# Outward shift of the neighbours and maximum shift of a host atom of point defects in crystals that contain selenium

Below are 10 point defects in crystals that contain selenium with their outward shift of the neighbours and maximum shift of a host atom. We computed them with PBE+D3(BJ), using VASP 6.6.1.

| crystal | crystal structure | defect | mean outward shift of neighbours (Å) | max. shift of a host atom (Å) |
|---|---|---|---|---|
| NbMo3Se8 | Pmm2 | Se vacancy (site 3 of 4), cell of 23 atoms | −0.034 | 0.048 |
| Ga8Se7S | P1 | Ga vacancy (site 7 of 8), cell of 31 atoms | −0.282 | 1.236 |
| Sb3AsTe3Se3 | Cm | Te-on-Se antisite (next to 3 As and 3 Sb), cell of 30 atoms | 0.076 | 0.092 |
| Hf2TeSe3 | P3m1 | Te vacancy, cell of 23 atoms | −0.002 | 0.037 |
| Ga4TeSe2S | P3m1 | Ga-on-Te antisite, cell of 32 atoms | −0.206 | 0.272 |
| SbSeI | Pnma | Se-on-I antisite, cell of 24 atoms | −0.179 | 0.181 |
| NbW3Se4S4 | P3m1 | W vacancy (site 2 of 3), cell of 35 atoms | 0.002 | 0.106 |
| W2Mo2TeSe7 | P3m1 | W-on-Mo antisite (next to 3 Se and 3 Te), cell of 36 atoms | 0.006 | 0.007 |
| Sb4Te5Se | C2/m | Sb vacancy (next to 1 Se and 5 Te), cell of 29 atoms | −0.053 | 0.168 |
| Mo2Se3S | P3m1 | S-on-Mo antisite (next to 3 S and 3 Se), cell of 24 atoms | 0.085 | 0.124 |

Crystals with a larger outward shift of the neighbours mostly have a smaller maximum shift of a host atom. The trend fails for the S-on-Mo antisite in Mo2Se3S and the Te vacancy in Hf2TeSe3. The S-on-Mo antisite in Mo2Se3S has the larger outward shift of the neighbours of the two, 0.085 Å against −0.002 Å. Still, its maximum shift of a host atom is larger, at 0.124 Å against 0.037 Å. The 3 crystals that contain molybdenum have a mean outward shift of the neighbours of 0.019 Å. For the others, the mean is −0.092 Å. In outward shift of the neighbours, the Ga vacancy in Ga8Se7S sits at the bottom with −0.282 Å. The S-on-Mo antisite in Mo2Se3S sits at the top with 0.085 Å.